**Computed gap between filled and empty levels and maximum atomic spin moment of point defects in crystals that contain oxygen**

Scope: 14 point defects in crystals that contain oxygen. Quantities: gap between filled and empty levels and maximum atomic spin moment. All were calculated with PBE in CP2K. All geometries come from a prior relaxation with LDA.

| crystal | crystal structure | defect | gap between filled and empty levels (eV) | max. spin moment of an atom (μB) |
|---|---|---|---|---|
| LaYTa2O8 | C2 | Y-on-Ta antisite (site 2 of 2), cell of 24 atoms | 0.310 | 0.5 |
| ZrGeO4 | F222 | 5% P, +1.5% biaxial strain in the (110) plane | 0.551 | 0.6 |
| YAl3O6 | R3 | Al vacancy (site 1 of 3), cell of 39 atoms | 0.055 | 0.5 |
| HfMnO3 | R3c | Cu interstitial, cell of 41 atoms | 0.630 | 4.6 |
| Ta2O5 | Cmmm | 20% N | 0.125 | 0.8 |
| Ba2Sr2RuMoO8 | Amm2 | Ba vacancy (site 1 of 2), cell of 27 atoms | 0.000 | 0.0 |
| ScAlO3 | R3c | Sn-doped, cell of 40 atoms | 0.414 | 0.6 |
| Mg3ZnO4 | R-3m | Mg vacancy (site 1 of 2), cell of 31 atoms | 0.000 | 0.0 |
| NbAlO4 | Cmmm | As-doped, cell of 24 atoms | 0.293 | 0.8 |
| Li2Si2O5 | Ccc2 | N-doped, cell of 36 atoms | 1.028 | 0.8 |
| TaNb2VO10 | Pm | 5% N | 0.000 | 0.7 |
| ScAlGaInO6 | R3 | Zn-doped, cell of 40 atoms | 0.000 | 0.1 |
| MgZnO2 | P-4m2 | Zn vacancy, cell of 31 atoms | 0.000 | 0.3 |
| LiAlC2O6 | R-3 | P-doped, cell of 40 atoms | 1.245 | 0.9 |

- The trend is positive. Crystals whose gap between filled and empty levels is larger usually show a larger maximum atomic spin moment.
- The Y-on-Ta antisite in LaYTa2O8 and TaNb2VO10 with 5% N do not fit. With 0.310 eV against 0.000 eV, the Y-on-Ta antisite in LaYTa2O8 has the larger gap between filled and empty levels. Its maximum atomic spin moment, 0.5 μB, is nonetheless smaller than that of TaNb2VO10 with 5% N, 0.7 μB.
- Compare also ZrGeO4 with 5% P with Ta2O5 with 20% N. The gap between filled and empty levels is larger for ZrGeO4 with 5% P (0.551 eV) than for Ta2O5 with 20% N (0.125 eV). The maximum atomic spin moment does not follow. It is smaller for ZrGeO4 with 5% P (0.6 μB) than for Ta2O5 with 20% N (0.8 μB).